# Table of work function and density of states near the Fermi level for films with (100) faces

For 11 films with (100) faces, work function and density of states near the Fermi level were calculated with optB88-vdW in SIESTA and are tabulated below. Structures were relaxed beforehand with PBEsol.

| crystal | crystal structure | film | work function (eV) | DOS within 0.2 eV of the Fermi level (states/eV per atom) |
|---|---|---|---|---|
| BaSi(100) | Cmcm | 7.4 Å | 2.115 | 0.7 |
| TiGe2(100) | Fddd | 5.0 Å | 3.922 | 0.7 |
| Al6Co(100) | I4/mmm | 5.6 Å | 4.050 | 0.5 |
| LiIr3(100) | Imm2 | 5.3 Å | 4.173 | 1.0 |
| AgIrGe2(100) | Pmn2_1 | 7.4 Å | 4.315 | 0.4 |
| CoNiCu(100) | Imm2 | 6.2 Å | 4.316 | 1.3 |
| ZrCuSiAs(100) | P4/nmm | 5.5 Å | 4.559 | 0.6 |
| CoPd(100) | Pmmn | 5.3 Å | 4.569 | 1.0 |
| CoPdGe(100) | P4/nmm | 3.6 Å | 4.697 | 1.0 |
| PdPtSi(100) | C2/m | 9.8 Å | 4.775 | 0.3 |
| TiCrO4(100) | Cmmm | 6.4 Å | 6.259 | 0.4 |

Across these crystals, the work function says little about the density of states near the Fermi level. Of all entries, TiCrO4(100) has the largest work function, at 6.259 eV, and BaSi(100) the smallest, at 2.115 eV. Similar work function, different density of states near the Fermi level: AgIrGe2(100) has 4.315 eV and 0.4 states/eV per atom, CoNiCu(100) has 4.316 eV and 1.3 states/eV per atom.